## Crystals of space group I4/mmm and their calculated density, maximum atomic spin moment and mean nearest-neighbour distance

The table gives the density, maximum atomic spin moment and mean nearest-neighbour distance calculated for 9 crystals of space group I4/mmm. The calculations were performed with the unnamed plane-wave code at the r2SCAN level. The values of the mean atomic mass follow from the formula of each crystal and are not computed quantities.

```
crystal,density (g/cm³),max. spin moment of an atom (μB),mean atomic mass (u),mean nearest-neighbour distance (Å)
K4Na2MnCl8,2.0,4.472,36,2.81
RbK2Mn2F7,3.5,4.204,34,2.25
Y2NiO4,6.0,1.508,43,2.03
Nb4CrN5,7.8,2.488,49,2.14
FeCo2,8.6,2.900,58,2.45
Lu2NiO4,9.8,1.503,68,2.00
MnCoNi4Pt2Mo8,11.6,1.558,94,2.61
FeNi4Pt3,14.3,3.387,109,2.60
FePd4Pt3,14.9,3.610,133,2.75
```

Crystals with a larger mean nearest-neighbour distance tend to have a larger maximum atomic spin moment as well. Contrary to this tendency, MnCoNi4Pt2Mo8 has a larger mean nearest-neighbour distance than RbK2Mn2F7 (2.61 Å against 2.25 Å), while its maximum atomic spin moment is smaller (1.558 μB against 4.204 μB).

A similar mean nearest-neighbour distance does not imply a similar maximum atomic spin moment, as shown by MnCoNi4Pt2Mo8 (2.61 Å, 1.558 μB) and FeNi4Pt3 (2.60 Å, 3.387 μB). The smallest mean nearest-neighbour distance is obtained for Lu2NiO4, with 2.00 Å, and the largest for K4Na2MnCl8, with 2.81 Å.